# Computed volume per atom and density of states near the Fermi level for crystals of space group C2/m

For 16 crystals of space group C2/m, we calculated the volume per atom and density of states near the Fermi level. The calculations used PBEsol and were carried out in the unnamed plane-wave code. The mean atomic mass comes from the formula alone, not from the calculations.

| crystal | volume per atom (Å³) | mean atomic mass (u) | DOS within 0.2 eV of the Fermi level (states/eV per atom) |
|---|---|---|---|
| NbTe2 | 25.34 | 116 | 0.40 |
| MgHg2 | 21.06 | 142 | 0.31 |
| TiAl5 | 16.05 | 30 | 0.69 |
| TaNbAl6 | 15.62 | 54 | 0.14 |
| TaAl6W | 15.23 | 66 | 0.40 |
| PdPt4 | 14.92 | 177 | 1.82 |
| CaZrCo4Si4 | 13.73 | 48 | 0.54 |
| ZrHf4C5 | 12.32 | 87 | 0.15 |
| AlCdIr4B4 | 11.68 | 95 | 0.24 |
| Ta2Nb3C5 | 10.99 | 70 | 0.33 |
| FeNi | 10.80 | 57 | 0.93 |
| TaMo3N4 | 9.99 | 66 | 0.46 |
| NbMo3N4 | 9.98 | 55 | 0.48 |
| TiMo3N4 | 9.68 | 49 | 0.39 |
| TiTaV2C4 | 9.59 | 47 | 0.43 |
| Ti2CN | 9.58 | 30 | 0.32 |

The density of states near the Fermi level spans a range from 0.14 states/eV per atom for TaNbAl6 to 1.82 states/eV per atom for PdPt4. The mean atomic mass and the density of states near the Fermi level do not follow each other in any obvious way.